**A table of change in volume per atom, distance to the site's neighbours and density of states near the Fermi level for point defects in crystals that contain hafnium**

The table below lists the change in volume per atom, distance to the site's neighbours and density of states near the Fermi level of 8 point defects in crystals that contain hafnium. All values were calculated with PBE in VASP.

```
crystal   crystal structure                      defect  change in volume (%)  mean distance to neighbours (Å)  DOS within 0.4 eV of the Fermi level (states/eV per atom)
Hf2Al4C5               R-3m                    8.33% In                 1.993                           2.2481                                                      0.145
HfTiN2               P4/nmm                       25% C                 1.796                           2.2425                                                      0.356
ZrHfC2                 R-3m                     7.14% F                 0.878                           2.4817                                                      0.196
HfAl3                I4/mmm                      25% Zr                 0.401                           2.9099                                                      0.300
Zr2Hf5N7               C2/m                     14.3% O                 0.288                           2.3477                                                      0.332
HfW2            cubic Laves  Ti-doped, cell of 24 atoms                -0.642                           3.1768                                                      0.466
Hf3TiN4                Cmmm                     8.33% W                -0.932                           2.2551                                                      0.354
Hf5Si3             P6_3/mcm                      10% Nb                -1.114                           3.1614                                                      0.569
```

Among these crystals, the density of states near the Fermi level is highest for Hf5Si3 with 10% Nb and lowest for Hf2Al4C5 with 8.33% In, with values of 0.569 states/eV per atom and 0.145 states/eV per atom respectively. In most cases, a crystal whose density of states near the Fermi level is higher has a change in volume per atom that is smaller. The trend does not hold for HfTiN2 with 25% C and HfAl3 with 25% Zr. Although the density of states near the Fermi level of HfTiN2 with 25% C is higher (0.356 states/eV per atom compared with 0.300 states/eV per atom), its change in volume per atom of 1.796 % is larger than the 0.401 % of HfAl3 with 25% Zr. Compare HfTiN2 with 25% C with Hf3TiN4 with 8.33% W. With a density of states near the Fermi level of 0.356 states/eV per atom and 0.354 states/eV per atom respectively, they are very close in this respect, whereas the change in volume per atom is 1.796 % for HfTiN2 with 25% C and -0.932 % for Hf3TiN4 with 8.33% W.